The table below lists the Young's modulus, maximum zone-centre phonon frequency without LO shift and volume per atom of 12 crystals of space group P3m1, all calculated with PET-MAD-S 1.6 in UPET. Not all of these crystals are necessarily obtainable in practice, since calculations like these cannot show that, and some exist only on paper.

| crystal | Young's modulus (GPa) | max. phonon at Γ, no LO shift (cm⁻¹) | volume per atom (Å³) |
|---|---|---|---|
| La2Au2GeSn | 79.94 | 177.9 | 25.4 |
| AuPdSnSb | 45.13 | 189.3 | 21.9 |
| AlInBiAs | 60.68 | 341.5 | 30.3 |
| Ge2Pb9C | 26.27 | 445.4 | 34.4 |
| Si5GeSn2 | 90.28 | 472.2 | 23.6 |
| In6SbAs3N2 | 66.01 | 524.5 | 24.6 |
| CsHfTlF6 | 25.63 | 567.5 | 18.4 |
| HfTiPC | 220.29 | 584.6 | 13.9 |
| Nb3Al2WC2 | 309.85 | 621.1 | 14.2 |
| Sc3AlGa2N6 | 171.11 | 745.0 | 12.7 |
| TaSi4C5 | 348.63 | 877.4 | 11.1 |
| TaSi5C6 | 355.84 | 878.1 | 11.0 |

As a rule, though not without exceptions, the crystals whose maximum zone-centre phonon frequency without LO shift is higher are those whose volume per atom is smaller. Not every pair follows this rule. With 445.4 cm⁻¹ against 177.9 cm⁻¹, Ge2Pb9C has a higher maximum zone-centre phonon frequency without LO shift than La2Au2GeSn, but its volume per atom is larger: 34.4 Å³ compared with 25.4 Å³. Another case that runs against the tendency involves In6SbAs3N2 and AuPdSnSb. The maximum zone-centre phonon frequency without LO shift is higher for In6SbAs3N2, at 524.5 cm⁻¹, than for AuPdSnSb, at 189.3 cm⁻¹, whereas the volume per atom is larger for In6SbAs3N2 (24.6 Å³) than for AuPdSnSb (21.9 Å³). Of all the entries, La2Au2GeSn shows the lowest maximum zone-centre phonon frequency without LO shift and TaSi5C6 the highest, with values of 177.9 cm⁻¹ and 878.1 cm⁻¹ respectively.